The table gives mean nearest-neighbour distance and work function for 7 films with (100) faces that contain platinum, calculated with r2SCAN in the unnamed plane-wave code.

```
crystal            crystal structure                    film  mean nearest-neighbour distance (Å)  work function (eV)
Al2Pt(100)                    I4/mcm                  15.2 Å                               2.5736               4.203
ThPt2Si2(100)                 P4/nmm                   8.5 Å                               2.5449               4.049
Al5Cu5Ag3Pt2(100)                  –  8 Å, Pt at the surface                               2.5237               4.499
PdPtGe2(100)                  Pmn2_1                   3.7 Å                               2.5198               5.066
Al2NiPt(100)                  I4/mmm                  10.4 Å                               2.4888               4.825
Pt2SiGe(100)                    Pmma                   7.5 Å                               2.4466               5.007
Co3Pd2PtO6(100)                    –  13 Å, O at the surface                               1.8636               5.567
```

The smallest mean nearest-neighbour distance is that of Co3Pd2PtO6(100), 1.8636 Å. The largest is that of Al2Pt(100), 2.5736 Å. Broadly, as the mean nearest-neighbour distance rises here, the work function falls. Not every pair follows the tendency. Al2Pt(100) has a larger mean nearest-neighbour distance than ThPt2Si2(100) (2.5736 Å and 2.5449 Å), but its work function is larger (4.203 eV and 4.049 eV). ThPt2Si2(100) (2.5449 Å) and PdPtGe2(100) (2.5198 Å) are close in mean nearest-neighbour distance, yet their work function values, 4.049 eV and 5.066 eV, differ clearly.